The density of states near the Fermi level, Fermi velocity, lattice parameter c and density given here for 7 crystals of space group R-3m that contain molybdenum were calculated, with PW91 as the method and VASP as the code.

```
crystal	DOS within 0.2 eV of the Fermi level (states/eV per atom)	mean Fermi velocity (×10⁵ m/s)	c (Å)	density (g/cm³)
NiMo	1.28	4.050	13.143	9.452
NbMo	0.93	5.688	12.462	8.957
IrMo	0.84	6.147	13.726	15.774
AgMo	0.78	5.840	14.942	10.200
CuMo	0.75	5.731	13.782	9.294
AlMo	0.67	5.624	13.514	6.495
ZrMoN2	0.55	4.717	15.051	8.027
```

As a rule, the density of states near the Fermi level tends to be lower where the lattice parameter c is larger. An example that does not fit is AgMo, whose lattice parameter c (14.942 Å) is larger than that of AlMo (13.514 Å), although its density of states near the Fermi level (0.78 states/eV per atom) is higher than that of AlMo (0.67 states/eV per atom). The lattice parameter c ranges from 12.462 Å for NbMo to 15.051 Å for ZrMoN2.